**Crystals of four elements compared by formation energy and maximum atomic spin moment**

Using PBE in VASP, we obtained the formation energy and maximum atomic spin moment of 10 crystals of four elements. The table shows them.

```
crystal,structure,formation energy (eV/atom),max. spin moment of an atom (μB)
MnCoNi3Pd3,P-4m2,-0.05,3.8
MnInFe2Cu2,Cmc2_1,0.23,3.5
Sc4Mn2Ni2Ge3,Cmcm,-0.46,2.8
Cr5In4Co10Bi,R-3m,0.23,2.3
FeCoNi2B2,Fmm2,-0.25,2.1
CaFeCO2,P4/mmm,-0.78,2.0
Ga5Fe7Si2B,Pmma,-0.16,1.7
Li3Ni2SbO6,C2/c,-1.41,1.5
ZrTi2MoO8,C222,-2.78,1.3
Sr2ZrVO6,P4/mmm,-2.98,0.9
```

For the 4 crystals that contain oxygen, the formation energy averages -1.99 eV/atom. The remaining crystals average -0.08 eV/atom. In most cases, a larger maximum atomic spin moment goes with a higher formation energy. Sc4Mn2Ni2Ge3 and Ga5Fe7Si2B go against this trend. The maximum atomic spin moment of Sc4Mn2Ni2Ge3 is larger (2.8 μB against 1.7 μB). Yet its formation energy is lower: -0.46 eV/atom against -0.16 eV/atom.